Crystals of space group P3m1: formation energy and density

Entries: 10 crystals of space group P3m1. For each, formation energy and density as calculated with PET-OMat-S (UPET 0.3.1).

\begin{tabular}{lrr}
\hline
crystal & formation energy (eV/atom) & density (g/cm³) \\
\hline
W3MoN4 & -0.19 & 12.27 \\
Ti2TaCo8W & -0.20 & 10.54 \\
Zr2Hf2NbVN6 & -1.53 & 9.40 \\
HfTi2Mo3N6 & -0.96 & 8.68 \\
TiMo3CN3 & -0.56 & 7.97 \\
Ga5In3N8 & -0.24 & 6.26 \\
Ta2Si6Ge7C & 0.43 & 5.29 \\
GaIn5As6 & -0.23 & 5.27 \\
AlGa3As2P2 & -0.41 & 4.18 \\
ZrSi4C5 & -0.10 & 3.76 \\
\hline
\end{tabular}

Density and formation energy show no consistent trend here.